**Band gaps for a set of crystals of space group Fm-3m**

Listed below are 6 crystals of space group Fm-3m with their band gaps. The values were calculated in Quantum ESPRESSO at the PBEsol+U level. The geometries used here came from an earlier relaxation with PBE. No calculation was needed for the mean atomic mass, which followed from the formula.

```json
[
  {"crystal": "Ba2ZrTiO6", "mean atomic mass (u)": 51.0, "band gap (eV)": 2.431},
  {"crystal": "Cs2CaZnBr6", "mean atomic mass (u)": 85.1, "band gap (eV)": 2.391},
  {"crystal": "Ca2ZrTiO6", "mean atomic mass (u)": 31.5, "band gap (eV)": 2.582},
  {"crystal": "HfTiPb2O6", "mean atomic mass (u)": 73.7, "band gap (eV)": 2.460},
  {"crystal": "Sr2HfTiO6", "mean atomic mass (u)": 49.8, "band gap (eV)": 2.707},
  {"crystal": "Sr2ZrTiO6", "mean atomic mass (u)": 41.0, "band gap (eV)": 2.535}
]
```

The calculated band gap was largest for Sr2HfTiO6 (2.707 eV) and smallest for Cs2CaZnBr6 (2.391 eV). In most cases, a higher mean atomic mass went with a smaller band gap. One counterexample was HfTiPb2O6, whose mean atomic mass of 73.7 u was higher than that of Ba2ZrTiO6, at 51.0 u. Its band gap, 2.460 eV, was nevertheless larger than the 2.431 eV found for Ba2ZrTiO6.